Calculations with PET-MAD-S 1.6 in UPET provided the mean nearest-neighbour distance, density and formation energy of 12 crystals of space group Cm that contain arsenic, which are listed in the table below. Unlike the other columns, the mean atomic mass is obtained from the formula rather than from the calculations.

```
crystal        mean nearest-neighbour distance (Å)  density (g/cm³)  formation energy (eV/atom)  mean atomic mass (u)
Ga4B2As3N3                                    1.93              5.3                     -0.0020                    47
In2AsN                                        2.32              6.2                     -0.0683                    80
AlIn5AsPN4                                    2.16              6.0                     -0.2223                    64
In4SbAs3                                      2.66              5.6                     -0.3284                   101
Ga3InAs4                                      2.48              5.3                     -0.3976                    78
AlGa3In2As6                                   2.49              5.1                     -0.4208                    76
Ga2InAsP2                                     2.41              4.7                     -0.4407                    65
Al2GaIn3As3P3                                 2.43              4.5                     -0.4740                    65
AlGa3As2P2                                    2.39              4.3                     -0.5238                    56
Al3Ga2InAs3P3                                 2.40              4.0                     -0.5457                    54
TaNbAs2P2                                     2.52              7.9                     -0.6464                    81
Al4AsP3                                       2.38              2.7                     -0.7021                    34
```

With 7.9 g/cm³, the density of TaNbAs2P2 is the highest in the table. That of Al4AsP3, 2.7 g/cm³, is the lowest. For most pairs of crystals, the one with the higher density also has the higher mean atomic mass.

Ga4B2As3N3 and Al2GaIn3As3P3 run against this tendency. Ga4B2As3N3 has the higher density of the two (5.3 g/cm³ and 4.5 g/cm³), while its mean atomic mass is lower (47 u and 65 u). Although its atoms are heavier, Al2GaIn3As3P3 is the less dense of the two, because they take up more room: 24.3 Å³ per atom against 14.9 Å³ for Ga4B2As3N3. Of the crystals in the table, 6 contain aluminium. Their mean density is 4.4 g/cm³, against 5.8 g/cm³ for the others.